Point defects in crystals that contain fluorine: maximum atomic spin moment and gap between filled and empty levels

CP2K 2026.2 calculations with LDA give the maximum atomic spin moment and gap between filled and empty levels listed here for 17 point defects in crystals that contain fluorine. Before these calculations, each structure was relaxed with PBEsol.

```
crystal,crystal structure,defect,max. spin moment of an atom (μB),gap between filled and empty levels (eV)
TlPF6,R-3m,"Pb-doped, −1% biaxial strain in the (0001) plane, cell of 32 atoms",0.98,0.28
KNiF3,cubic perovskite,"Tl-doped, cell of 30 atoms",1.48,1.01
CsBrF4,Immm,"F vacancy (site 1 of 3), cell of 23 atoms",0.58,0.88
MnNiF4,Cmmm,"F vacancy (next to 1 Mn and 2 Ni), cell of 23 atoms",4.86,0.09
ZnF2,P4_2/mnm,"F interstitial, cell of 25 atoms",0.45,0.41
CsRbMnF6,F-43m,"Fe-doped, cell of 36 atoms",3.31,0.00
CsHClF,Ima2,"O-doped, cell of 32 atoms",0.77,0.88
PH4F,P6_3mc,"Se-doped, cell of 36 atoms",0.90,0.00
CsCaF3,cubic perovskite,"Cs vacancy, cell of 34 atoms",0.06,0.00
TlAgGeF6,F-43m,"V-doped, cell of 36 atoms",1.03,0.00
SnPbF4,C222_1,"In-doped, cell of 24 atoms",0.75,0.25
RbKMg2F6,P4/mmm,"F vacancy (site 1 of 3), cell of 29 atoms",0.50,0.04
CaF2,fluorite,"Cu interstitial, cell of 25 atoms",0.42,0.09
SnF2,P4_12_12,"In-doped, cell of 24 atoms",0.76,0.20
AlF3,Cmcm,"F vacancy (site 1 of 4), cell of 23 atoms",0.53,0.75
NaAgF2,Pm,8.33% O,0.41,0.20
MgF2,P4_2/mnm,"Sb-doped, −2.4% biaxial strain in the (001) plane, cell of 24 atoms",0.94,0.53
```

The maximum atomic spin moment does not follow the gap between filled and empty levels in any clear way here.